**Crystals of space group P2/c and their minimum direct gaps**

For this table we took 12 crystals of space group P2/c and ran PBE calculations in CP2K to get their minimum direct gaps. The geometries came from an earlier relaxation with PBEsol. The mean atomic mass was simply worked out from each formula and was not part of the calculated results.

```
crystal  minimum direct gap (eV)  mean atomic mass (u)
HfGeO4                      3.60                  52.5
LuTaO4                      4.40                  70.0
YNbO4                       3.68                  41.0
MgNb2O6                     0.75                  34.0
ZrTiO4                      2.83                  33.8
TaAlO4                      3.98                  45.3
ScTaO4                      4.20                  48.3
ScNbO4                      3.58                  33.6
ZnWO4                       2.96                  52.2
ZrHfO4                      4.25                  55.6
YTaO4                       4.46                  55.6
HfTiO4                      2.97                  48.4
```

The largest minimum direct gap in the table belonged to YTaO4 (4.46 eV), and the smallest minimum direct gap belonged to MgNb2O6 (0.75 eV). As a tendency rather than a strict rule, the crystals with the larger minimum direct gaps also had the higher mean atomic masses. An exception we marked was YNbO4. Its minimum direct gap of 3.68 eV was larger than the 2.96 eV of ZnWO4, but its mean atomic mass of 41.0 u came out lower than the 52.2 u of ZnWO4. Among the 4 crystals that contain tantalum, the average minimum direct gap was 4.26 eV, against 3.08 eV among all the others. HfGeO4 and ScNbO4 had nearly the same minimum direct gap, 3.60 eV and 3.58 eV, but clearly different mean atomic masses, 52.5 u and 33.6 u.